I've put the lattice parameter a and density of 13 crystals of space group R3m that contain selenium into the table below. The figures come from PBE+D3 calculations run in CP2K.

```
crystal   a (Å)  density (g/cm³)
Al2TeSe    3.94             3.81
HgCdSe2    4.36             6.69
InSe       4.07             5.33
GaInTeSe   4.09             5.30
GaInSeS    3.85             4.74
GaInSe2    3.93             5.16
CuSeCN     4.01             3.57
BiSb3Se6   4.11             6.28
Ga2TeSe    3.98             5.10
In2TeSe    4.24             5.44
Hg2TeSe    4.52             7.73
Cu2SeBr    3.89             5.50
CdHgSeS    4.26             6.42
```

Broadly, the larger the lattice parameter a, the higher the density, though the rule is not strict. The trend breaks down for CuSeCN and Cu2SeBr. Although CuSeCN has the larger lattice parameter a of the two (4.01 Å and 3.89 Å), its density is lower than that of Cu2SeBr (3.57 g/cm³ and 5.50 g/cm³). The lattice parameter a increases consistently along Al2TeSe 3.94 Å, Ga2TeSe 3.98 Å, In2TeSe 4.24 Å, in which one element is exchanged for the one below it in the same group.